Listed here are 9 crystals of four elements together with their density and volume per atom, each value having been calculated at the SevenNet-l3i5 level in SevenNet.

```
crystal             density (g/cm³)  volume per atom (Å³)
ZrHfW2Si2 (P-62m)              11.5                  16.7
HfCr2WN4 (P3m1)                11.1                   9.8
HfTa3Se5O3 (Pmm2)               8.0                  20.2
La2VRuO6 (P4/mmm)               6.9                  12.6
HfSi2SnO8 (Cmmm)                6.5                  10.3
BaAg2GeSe4 (I-42m)              5.5                  27.9
Sc2AlInN4 (I4/mmm)              5.3                  11.2
Sc2Al2InN5 (R-3m)               5.1                  10.6
Ca2TiSnO6 (P4/mmm)              4.5                  12.6
```

Of all the entries, BaAg2GeSe4 shows the largest volume per atom (27.9 Å³) and HfCr2WN4 the smallest (9.8 Å³). Knowing the density of a crystal in the table gives little indication of its volume per atom. Density is the mean atomic mass divided by the volume per atom. With the mass in u and the volume in Å³, the quotient multiplied by 1.6605 gives the density in g/cm³. Averaged over the 3 crystals that contain nitrogen, the volume per atom is 10.5 Å³. For the remaining crystals the average is 16.7 Å³.